Results for single layers: mean nearest-neighbour distance, work function and density of states near the Fermi level

The table that follows gives calculated values of mean nearest-neighbour distance, work function and density of states near the Fermi level for 11 single layers. All calculations were run in GPAW with PBEsol.

```
crystal	mean nearest-neighbour distance (Å)	work function (eV)	DOS within 0.2 eV of the Fermi level (states/eV per atom)
SiTe2	2.70	4.8	0.445
Nb2CO2	2.10	5.7	0.197
Ta2SiS2	2.50	5.1	0.351
CoO2	1.86	7.6	0.710
Ta2Te3S	2.60	5.1	0.696
TaMo3Se8	2.53	5.4	0.453
Nb3Se2S4	2.48	5.9	0.780
TaWS4	2.42	5.9	0.413
Nb2PdS6	2.39	5.7	0.157
NiTe2	2.53	4.5	0.527
Hf2MoSnS8	2.48	5.9	0.409
```

The largest work function in the table, 7.6 eV, belongs to CoO2, whereas NiTe2 has the smallest, 4.5 eV. Broadly speaking, mean nearest-neighbour distance and work function move in opposite directions: the crystals whose mean nearest-neighbour distance is larger mostly show a smaller work function. Counter to this trend, the mean nearest-neighbour distance of Nb3Se2S4 (2.48 Å) is larger than that of Nb2CO2 (2.10 Å), and yet the work function of Nb3Se2S4 (5.9 eV) is larger than that of Nb2CO2 (5.7 eV). Another departure concerns Hf2MoSnS8, whose mean nearest-neighbour distance of 2.48 Å is larger than the 2.39 Å of Nb2PdS6. Even so, the work function of Hf2MoSnS8 (5.9 eV) is larger than that of Nb2PdS6 (5.7 eV). Of the crystals listed, 3 contain tellurium. Their mean work function is 4.8 eV, against 5.9 eV for the remainder.